Here we collect 13 crystals of space group P2_1 and list their effective hole mass and band gap. All values were calculated with PBE, using GPAW 26.7.0.

```
crystal     hole mass (mₑ)  band gap (eV)
Co2SbAsS2             0.54          0.505
Hf2S3O                0.55          1.306
Ba2Al4AsP3            0.63          1.008
CoAsP                 0.63          0.381
Pd2TeSe3              1.02          0.463
NaBiP2Se6             1.30          1.688
LiAgGeS3              1.66          1.456
Cs2GaBSe6             1.67          1.677
YTaO4                 1.88          3.155
InBiF4                1.98          3.094
AgBiP2Se6             2.37          1.733
ZnTl2Br4              2.42          3.521
BaSnF4                3.10          3.995
```

On the whole, effective hole mass and band gap move in the same direction here. Crystals with a larger effective hole mass mostly show a larger band gap. The tendency does not hold everywhere. Take Pd2TeSe3 and Hf2S3O: Pd2TeSe3 has the larger effective hole mass, 1.02 mₑ against 0.55 mₑ, but its band gap of 0.463 eV is smaller than the 1.306 eV of Hf2S3O. The mean effective hole mass is 0.60 mₑ for the 3 crystals that contain arsenic and 1.79 mₑ for all the others.